## Table: band gaps of crystals of space group C2/m that contain oxygen

Calculations with PBEsol+D3(BJ) in GPAW gave the band gaps listed here. The table holds 9 crystals of space group C2/m that contain oxygen. The crystal structures were relaxed beforehand with PBE. Unlike the other columns, the mean atomic mass is not computed. The formula gives it.

```
crystal    band gap (eV)  mean atomic mass (u)
In3Cu5O4            0.00                 60.52
In3Ag5O4            0.00                 78.98
Li5In3O4            0.00                 36.93
AlInAg2O4           0.77                 52.69
GaInO3              1.15                 46.51
Mg2In2O5            1.60                 39.80
In2Ge2O7            1.70                 44.26
AlGaO3              3.02                 28.94
Li2AlGaO4           4.50                 21.82
```

Consider the 3 crystals that contain gallium. On average their band gap is 2.89 eV. The remaining crystals average 0.68 eV. Compare mean atomic mass and band gap. In most cases, the crystal with the higher mean atomic mass has the smaller band gap. GaInO3 and Li5In3O4 are one exception. The mean atomic mass of GaInO3 is higher (46.51 u against 36.93 u). But its band gap is larger (1.15 eV against 0.00 eV).